# Table of formation energy, Debye temperature and maximum zone-centre phonon frequency without LO shift for crystals of space group Cm

The table lists the formation energy, Debye temperature and maximum zone-centre phonon frequency without LO shift of 13 crystals of space group Cm, calculated with PET-MAD-S 1.6 in UPET.

```
crystal      formation energy (eV/atom)  elastic Debye temperature (K)  max. phonon at Γ, no LO shift (cm⁻¹)
Mg10Al3Sn                        -0.034                         377.37                                   317
AlGa3Bi3P                        -0.080                         224.07                                   391
PtGe4Te3Se2                      -0.091                         152.45                                   180
TaNb5Sb6                         -0.164                         285.22                                   238
GaIn3Sb4                         -0.227                         205.99                                   200
Zn5Te4Se                         -0.641                         235.23                                   205
Al2GaIn2N5                       -0.794                         582.05                                   747
HfTa2NbC4                        -0.841                         523.13                                   649
ScGa2N3                          -1.038                         544.33                                   713
ZrSnSe2S2                        -1.050                         249.72                                   321
Mg2ZnCdSe4                       -1.137                         238.71                                   306
Mg4TeS3                          -1.485                         298.10                                   345
Zr4HfV2N7                        -1.693                         587.15                                   567
```

Where the Debye temperature is higher, the maximum zone-centre phonon frequency without LO shift is usually higher too. TaNb5Sb6 has a higher Debye temperature than AlGa3Bi3P, 285.22 K against 224.07 K, but a lower maximum zone-centre phonon frequency without LO shift, 238 cm⁻¹ against 391 cm⁻¹. This runs against the trend. Zr4HfV2N7 marks the upper end of the Debye temperature range with 587.15 K, and PtGe4Te3Se2 the lower end with 152.45 K.